Each row gives one of 11 nitrogen vacancies in crystals that contain nitrogen, with the outward shift of the neighbours, maximum shift of a host atom, defect formation energy and maximum gap near the Fermi level calculated with r2SCAN in VASP 6.6.1.

| crystal | crystal structure | defect | mean outward shift of neighbours (Å) | max. shift of a host atom (Å) | defect formation energy (eV) | max. gap near the Fermi level (eV) |
|---|---|---|---|---|---|---|
| Sc2AlIn2N5 | C2/m | N vacancy (next to 2 In and 4 Sc), cell of 29 atoms | -0.006 | 0.1 | 3.03 | 0.75 |
| ScAlGa3InN6 | R3 | N vacancy (next to 3 Ga and 1 In), cell of 23 atoms | -0.057 | 0.3 | 3.24 | 2.16 |
| Ge3N4 | P31c | N vacancy (site 4 of 4), cell of 27 atoms | -0.083 | 0.1 | 3.02 | 1.53 |
| ScInN2 | Pmm2 | N vacancy (site 2 of 6), cell of 23 atoms | 0.046 | 0.1 | 3.52 | 1.25 |
| Si3Sn3N8 | C2 | N vacancy (site 1 of 4), cell of 27 atoms | 0.132 | 0.4 | 2.15 | 0.88 |
| ScAl3N4 | Pm-3m | N vacancy (next to 6 Al), cell of 31 atoms | 0.068 | 0.1 | 6.30 | 2.59 |
| Al2GaInN4 | Pm | N vacancy (next to 3 Al and 1 Ga), cell of 31 atoms | 0.072 | 0.1 | 5.86 | 2.54 |
| Sc3AlN4 | C2/m | N vacancy (next to 2 Al and 4 Sc), cell of 47 atoms | 0.082 | 0.1 | 3.79 | 0.59 |
| AlGaB4N6 | Cm | N vacancy (site 4 of 6), cell of 35 atoms | 0.175 | 0.6 | 4.87 | 1.50 |
| ScGaN2 | Imma | N vacancy (next to 3 Ga and 3 Sc), cell of 31 atoms | -0.005 | 0.3 | 2.80 | 0.22 |
| YSc3In2N6 | Amm2 | N vacancy (next to 2 In, 3 Sc and 1 Y), cell of 23 atoms | 0.003 | 0.2 | 2.79 | 0.29 |

As a rule, the defect formation energy is higher where the maximum gap near the Fermi level is larger, with some exceptions. The N vacancy in Ge3N4 runs against this: its maximum gap near the Fermi level is larger than that of the N vacancy in Sc3AlN4 (1.53 eV against 0.59 eV), yet its defect formation energy is lower (3.02 eV against 3.79 eV).

The defects are neutral, and their energies are for atoms exchanged with the pure elements.